### Point defects in crystals that contain phosphorus, maximum gap near the Fermi level and maximum atomic spin moment from calculation

The maximum gap near the Fermi level and maximum atomic spin moment of 8 point defects in crystals that contain phosphorus were calculated with rSCAN in GPAW and are tabulated below. The crystal structures were relaxed beforehand with PBEsol.

<table>
<tr><th>crystal</th><th>crystal structure</th><th>defect</th><th>max. gap near the Fermi level (eV)</th><th>max. spin moment of an atom (μB)</th></tr>
<tr><td>AlGa2P3</td><td>P3m1</td><td>Al vacancy (site 1 of 2), cell of 35 atoms</td><td>1.226</td><td>0.21</td></tr>
<tr><td>Ga2AsP</td><td>R3m</td><td>Ga-on-P antisite (site 2 of 2), cell of 32 atoms</td><td>0.787</td><td>0.01</td></tr>
<tr><td>AlP</td><td>Imm2</td><td>P vacancy, −1% biaxial strain in the (110) plane, cell of 31 atoms</td><td>1.164</td><td>0.10</td></tr>
<tr><td>Al2AsP</td><td>R3m</td><td>P interstitial, −1% biaxial strain in the (0001) plane, cell of 29 atoms</td><td>0.727</td><td>0.13</td></tr>
<tr><td>Cs2P3</td><td>Fmmm</td><td>25% Sr</td><td>0.516</td><td>0.07</td></tr>
<tr><td>Al4GaInP6</td><td>C222</td><td>P vacancy (next to 4 Al), cell of 23 atoms</td><td>0.632</td><td>0.08</td></tr>
<tr><td>Al3AsP2</td><td>P3m1</td><td>P interstitial, −1.2% biaxial strain in the (0001) plane, cell of 25 atoms</td><td>0.355</td><td>0.24</td></tr>
<tr><td>GaAlP2</td><td>P3m1</td><td>Al vacancy (site 2 of 3), cell of 35 atoms</td><td>1.345</td><td>0.22</td></tr>
</table>

The maximum gap near the Fermi level of these crystals shows no clear dependence on their maximum atomic spin moment. The largest maximum atomic spin moment, 0.24 μB, belongs to the P interstitial in Al3AsP2, the smallest, 0.01 μB, to the Ga-on-P antisite in Ga2AsP.